**Calculated distance to the site's neighbours and density of states near the Fermi level of point defects in crystals that contain molybdenum**

The table holds calculated distance to the site's neighbours and density of states near the Fermi level of 9 point defects in crystals that contain molybdenum. Method: SCAN. Program: VASP.

```
crystal    crystal structure                                             defect  mean distance to neighbours (Å)  DOS within 0.4 eV of the Fermi level (states/eV per atom)
MoO2                P4_2/mnm                         Ta-doped, cell of 24 atoms                            1.989                                                       0.22
MoB2                  P6/mmm                         Al-doped, cell of 24 atoms                            2.005                                                       0.46
TaMoN2                 P-3m1                                              25% C                            2.199                                                       0.30
TaMo2N3                 Pmm2                                             25% Nb                            2.212                                                       0.42
MoP                 P6_3/mmc                                              25% S                            2.459                                                       0.41
TlMo6Se8                 R-3                         Br-doped, cell of 30 atoms                            2.587                                                       0.41
Ti3CoRuMo               P4mm  16.7% Ta, +0.5% biaxial strain in the (001) plane                            2.707                                                       0.61
ReMo3                 P4/mmm                                           16.7% Ta                            2.718                                                       0.63
AlWMo2               Heusler                                             25% Hg                            2.783                                                       0.74
```

The distance to the site's neighbours is largest for AlWMo2 with 25% Hg (2.783 Å) and smallest for Ta-doped MoO2 (1.989 Å). Sorted by density of states near the Fermi level, the crystals show a mostly rising distance to the site's neighbours. A crystal with a higher density of states near the Fermi level usually has a larger distance to the site's neighbours. Al-doped MoB2 and MoP with 25% S break the trend. The density of states near the Fermi level is higher for Al-doped MoB2 (0.46 states/eV per atom) than for MoP with 25% S (0.41 states/eV per atom). The distance to the site's neighbours is smaller for Al-doped MoB2 (2.005 Å) than for MoP with 25% S (2.459 Å).